For 12 films that contain gallium, we calculated the minimum direct gap and electron affinity with PBE, using Quantum ESPRESSO 7.5, and the results are collected in the table below.

```json
[
  {"crystal": "Ga5SbP4(100)", "crystal structure": "Imm2", "film": "6.0 Å", "minimum direct gap (eV)": 0.645, "electron affinity (eV)": 4.79},
  {"crystal": "Ga3InN4(10-10)", "crystal structure": "–", "film": "11 Å, In at the surface", "minimum direct gap (eV)": 0.438, "electron affinity (eV)": 4.34},
  {"crystal": "AlGa2InO6(100)", "crystal structure": "–", "film": "12 Å, In at the surface", "minimum direct gap (eV)": 2.325, "electron affinity (eV)": 4.32},
  {"crystal": "GaN(110)", "crystal structure": "zinc blende", "film": "9.7 Å", "minimum direct gap (eV)": 1.554, "electron affinity (eV)": 4.29},
  {"crystal": "Ga2PN(11-20)", "crystal structure": "–", "film": "8 Å, N at the surface", "minimum direct gap (eV)": 0.847, "electron affinity (eV)": 4.24},
  {"crystal": "Ga3AsP2(11-20)", "crystal structure": "P3m1", "film": "7.9 Å", "minimum direct gap (eV)": 1.596, "electron affinity (eV)": 4.01},
  {"crystal": "AlGa2P3(100)", "crystal structure": "Cmc2_1", "film": "17.5 Å", "minimum direct gap (eV)": 1.688, "electron affinity (eV)": 3.84},
  {"crystal": "AlGaSbP(11-20)", "crystal structure": "R3m", "film": "4.2 Å", "minimum direct gap (eV)": 1.795, "electron affinity (eV)": 3.71},
  {"crystal": "Al2GaAs2P(100)", "crystal structure": "I-4m2", "film": "4.0 Å", "minimum direct gap (eV)": 1.936, "electron affinity (eV)": 3.67},
  {"crystal": "Al4GaN5(10-10)", "crystal structure": "–", "film": "14 Å, Ga at the surface", "minimum direct gap (eV)": 2.560, "electron affinity (eV)": 3.42},
  {"crystal": "AlGaO3(0001)", "crystal structure": "R-3", "film": "4.5 Å", "minimum direct gap (eV)": 2.721, "electron affinity (eV)": 3.14},
  {"crystal": "ScAl2Ga3N6(100)", "crystal structure": "–", "film": "10 Å, Sc at the surface", "minimum direct gap (eV)": 2.175, "electron affinity (eV)": 2.27}
]
```

The minimum direct gap ranges from 0.438 eV for Ga3InN4(10-10) up to 2.721 eV for AlGaO3(0001). There is a broad tendency for the electron affinity to be smaller in crystals whose minimum direct gap is larger. An exception is AlGa2InO6(100): its minimum direct gap is larger than that of AlGa2P3(100) (2.325 eV against 1.688 eV), yet its electron affinity is larger (4.32 eV against 3.84 eV). Averaged over the 7 crystals that contain aluminium, the minimum direct gap is 2.171 eV, compared with 1.016 eV for the remaining ones.